# The mean nearest-neighbour distance and density of crystals that contain ruthenium

This table gives calculated mean nearest-neighbour distance and density for 11 crystals that contain ruthenium. The method is r2SCAN+rVV10, and the program is VASP 6.6.1. The mean atomic mass is not a calculated result. It follows directly from the formula.

```
crystal             structure  mean nearest-neighbour distance (Å)  mean atomic mass (u)  density (g/cm³)
CrRuCN                 P6_3mc                               1.9901                 44.77             8.16
Ba3CaRu2O9              P-3m1                               2.1429                 53.21             6.46
BaRuO3       cubic perovskite                               2.1796                 57.28             7.29
Ru4Si3Pb                   R3                               2.4434                 86.97             9.93
TiCu4Ru                 F-43m                               2.4948                 67.19             9.00
Zr3Ni2RuSi3              P3m1                               2.4954                 64.04             6.27
CuRu2               CdI2 type                               2.6035                 88.56            11.23
RuGe                CsCl type                               2.6050                 86.85            10.60
AlRu2W                Heusler                               2.6347                103.24            12.18
IrRu                    P-6m2                               2.6532                146.64            17.59
Ru3Mo              Cu3Au type                               2.7042                 99.79            11.85
```

There is a tendency for the mean atomic mass to be higher in crystals whose mean nearest-neighbour distance is larger. Zr3Ni2RuSi3 and Ru4Si3Pb go against the tendency. With 2.4954 Å against 2.4434 Å, the mean nearest-neighbour distance of Zr3Ni2RuSi3 is larger, while its mean atomic mass, 64.04 u, is lower than that of Ru4Si3Pb, 86.97 u. For AlRu2W and IrRu, the mean nearest-neighbour distances almost match at 2.6347 Å and 2.6532 Å, yet the mean atomic masses are clearly apart, 103.24 u against 146.64 u.